Using VASP 6.6.1 with PBEsol, the defect formation energy, outward shift of the neighbours and maximum shift of a host atom were calculated for 9 point defects in crystals that contain gallium. The table shows the results.

```
crystal,crystal structure,defect,defect formation energy (eV),mean outward shift of neighbours (Å),max. shift of a host atom (Å)
Ga2AsN,P-4m2,"As vacancy, cell of 31 atoms",-0.27,-0.31,0.5
GaInS3,R32,"Ga-on-In antisite, cell of 30 atoms",0.07,-0.10,0.1
AlGaCu2O4,P-3m1,"Ga-on-Cu antisite, cell of 32 atoms",0.28,0.11,0.1
MgSc2Ga2,P4/mbm,"Mg-on-Sc antisite, cell of 30 atoms",1.03,0.02,0.0
AlGa2As2P,Pm,"As-on-Ga antisite (site 3 of 4), cell of 24 atoms",2.09,0.11,0.1
Ga3Sb2P,P3m1,"Sb vacancy (site 2 of 2), cell of 23 atoms",2.26,-0.31,0.5
Sc4Al3GaN8,Pm,"Al vacancy (site 1 of 3), cell of 31 atoms",7.22,0.18,0.2
AlGa2N3,I-4m2,"Ga vacancy, cell of 29 atoms",7.57,0.18,0.2
AlGaO3,R3c,"Al vacancy, cell of 39 atoms",12.38,0.16,0.3
```

On the whole, the outward shift of the neighbours is larger where the defect formation energy is higher. Against this tendency, the Sb vacancy in Ga3Sb2P has a higher defect formation energy than the Ga-on-Cu antisite in AlGaCu2O4 (2.26 eV against 0.28 eV) and still a smaller outward shift of the neighbours (−0.31 Å against 0.11 Å). A mean defect formation energy of 5.91 eV is found for the 5 crystals that contain aluminium, and one of 0.77 eV for the others. The Al vacancy in AlGaO3 has the highest defect formation energy in the table, 12.38 eV, and the As vacancy in Ga2AsN the lowest, −0.27 eV.

All defects here are neutral. Their energies refer to atoms exchanged with the pure elements.